Unnamed-code calculations with r2SCAN give the ionisation energy and band gap listed here for 11 films with (110) faces.

```
crystal,crystal structure,film,ionisation energy (eV),band gap (eV)
LiF(110),rock salt,15.6 Å,7.6,6.958
ThCl4(110),I4_1/amd,11.9 Å,8.5,4.091
ZnCN2(110),I-42d,9.3 Å,6.3,3.601
Sr2SnO4(110),Cmce,7.8 Å,5.1,2.946
AlAgSe2(110),I-42d,10.7 Å,6.0,2.141
CuI(110),zinc blende,10.6 Å,4.8,2.023
HgTe(110),zinc blende,4.6 Å,5.2,1.551
InAgSe2(110),I-42d,10.7 Å,5.9,1.330
AlWO4(110),C2/m,14.5 Å,5.6,1.083
Sn(110),diamond,"7.1 Å, H-capped",4.8,1.038
NbN(110),I4_1md,13.4 Å,2.9,0.467
```

The ionisation energy is highest for ThCl4(110), at 8.5 eV, and lowest for NbN(110), at 2.9 eV. A higher ionisation energy is mostly found in crystals whose band gap is larger. The trend fails for Sr2SnO4(110) against InAgSe2(110). Band gap: 2.946 eV and 1.330 eV. Ionisation energy: 5.1 eV and 5.9 eV. So Sr2SnO4(110) has the larger band gap, yet its ionisation energy is lower. CuI(110) and AlWO4(110) likewise go against the tendency. The band gap of CuI(110) is larger (2.023 eV against 1.083 eV), and still its ionisation energy is lower (4.8 eV against 5.6 eV).